For 11 crystals that contain oxygen, the shear modulus and density given here were obtained from MACE-MPA-0 calculations carried out with MACE.

```
crystal                    shear modulus (GPa)  density (g/cm³)
WO3 (P6/mmm)                                98             6.13
Zr2NbSiO8 (Cmmm)                            89             5.15
Ba3Hf2TaO9 (P4/mmm)                         88             8.27
Ba2NbFeO6 (P4/mmm)                          78             6.17
Si4GeC3O16 (C2)                             51             2.78
SrZr2PbO6 (Cm)                              50             6.29
MgPbO3 (cubic perovskite)                   49             6.38
Li2CdSiO4 (C2/m)                            43             4.49
BaSrRuO4 (I4mm)                             41             6.17
LiInO (P4/mmm)                              31             5.61
HfSiGeSnO8 (C2)                             14             3.77
```

The shear modulus ranges from 14 GPa for HfSiGeSnO8 up to 98 GPa for WO3. No consistent pattern links the density to the shear modulus among the crystals listed. Although the density of WO3 (6.13 g/cm³) is almost equal to that of BaSrRuO4 (6.17 g/cm³), their shear moduli differ markedly, at 98 GPa and 41 GPa.

These results say nothing about whether each of the crystals can be made, and several exist only on paper.